**Summary of minimum direct gap, effective electron mass and effective hole mass for crystals of three elements**

The following table contains calculated values of the minimum direct gap, effective electron mass and effective hole mass for 7 crystals of three elements. The calculations were performed in SIESTA with optB88-vdW. Structural relaxation was carried out in advance with PBEsol, not with the method used for the values reported here. Unlike the other columns, the mean atomic mass derives from the chemical formula alone.

```
crystal   structure  minimum direct gap (eV)  electron mass (mₑ)  hole mass (mₑ)  mean atomic mass (u)
Sr6GaP5    P6_3/mcm                      1.2                 0.4             1.0                 62.53
Sc6InN7        R-3m                      1.2                 0.3             0.4                 34.47
Sr6GaN5    P6_3/mcm                      0.5                 0.3             2.1                 55.46
LiNbO3         R-3c                      2.6                 0.6             1.8                 29.57
MgZn2O3          Cc                      1.8                 0.2             0.8                 33.84
Zr3HfO8          P2                      4.4                 1.6             2.2                 48.35
Sr6GaAs5   P6_3/mcm                      1.1                 0.3             0.9                 80.84
```

- At 2.2 mₑ, the effective hole mass of Zr3HfO8 is the largest in this set. That of Sc6InN7, at 0.4 mₑ, is the smallest.
- A tendency is apparent: where the effective electron mass is larger, the effective hole mass is usually larger as well.
- This does not hold for Sr6GaP5 and Sr6GaN5. The effective electron mass is 0.4 mₑ for Sr6GaP5 and 0.3 mₑ for Sr6GaN5, whereas the effective hole mass is 1.0 mₑ for Sr6GaP5 and 2.1 mₑ for Sr6GaN5, so that the effective hole mass of Sr6GaP5 is smaller.
- Substituting one element by its heavier group neighbours lowers the effective hole mass step by step (Sr6GaN5 2.1 mₑ, Sr6GaP5 1.0 mₑ, Sr6GaAs5 0.9 mₑ).